Calculations with PET-OMat-S in UPET gave the maximum shift of a host atom and outward shift of the neighbours of 9 nitrogen vacancies, which are listed in the table.

```
crystal	crystal structure	defect	max. shift of a host atom (Å)	mean outward shift of neighbours (Å)
ZrTiN2	P4/mmm	N vacancy (next to 2 Ti and 4 Zr), cell of 31 atoms	0.1	0.056
Sc4AlInN6	C2/m	N vacancy (site 1 of 2), cell of 47 atoms	0.4	0.051
ZrHfN2	I4_1/amd	N vacancy, cell of 31 atoms	0.1	0.037
Sc2AlInN4	P3m1	N vacancy (next to 1 Al and 3 Sc), cell of 31 atoms	0.1	-0.025
GaN	zinc blende	N vacancy, cell of 31 atoms	0.0	-0.032
GaAl3N4	Cm	N vacancy (site 6 of 8), cell of 31 atoms	0.2	-0.032
Si3Ge3N8	P-6	N vacancy (next to 3 Si), cell of 27 atoms	0.1	-0.044
Ge3N4	P31c	N vacancy (site 2 of 4), cell of 27 atoms	0.1	-0.060
SiGeN2O	Cm	N vacancy (next to 2 Ge and 1 Si), cell of 29 atoms	0.2	-0.084
```

The outward shift of the neighbours and the maximum shift of a host atom showed no evident connection across these crystals. Averaged over the 3 crystals that contain germanium, the outward shift of the neighbours was -0.063 Å, against 0.009 Å for the rest.